Below are 9 crystals of three elements with their net spin moment per atom outside the frozen 4f shells and formation energy. All values were calculated with PBE in VASP 6.6.1.

| crystal | net moment per atom, without frozen 4f (μB) | formation energy (eV/atom) |
|---|---|---|
| Sm2Fe15Co2 (Cm) | 2.03 | -0.006 |
| Nd2Fe15Mo2 (R-3m) | 1.62 | 0.046 |
| Nd2Mn3Ga9 (Cmcm) | 0.53 | -0.337 |
| LiNd2Co2 (P4/mbm) | 0.24 | 0.043 |
| Er6Al7Ni16 (Fm-3m) | 0.00 | -0.587 |
| TbCoSn (Pnma) | 0.00 | -0.484 |
| Dy5Co2B6 (R-3m) | 0.00 | -0.538 |
| HoAl4Ni (Cmcm) | 0.00 | -0.546 |
| Tm5In4Ni2 (Pbam) | 0.00 | -0.531 |

There is a general tendency for the net spin moment per atom outside the frozen 4f shells to be larger where the formation energy is higher. Nd2Fe15Mo2 has a higher formation energy than Sm2Fe15Co2 (0.046 eV/atom against -0.006 eV/atom), but its net spin moment per atom outside the frozen 4f shells, 1.62 μB, is smaller than that of Sm2Fe15Co2, 2.03 μB. The mean formation energy is -0.083 eV/atom for the 3 crystals that contain neodymium and -0.449 eV/atom for all the others.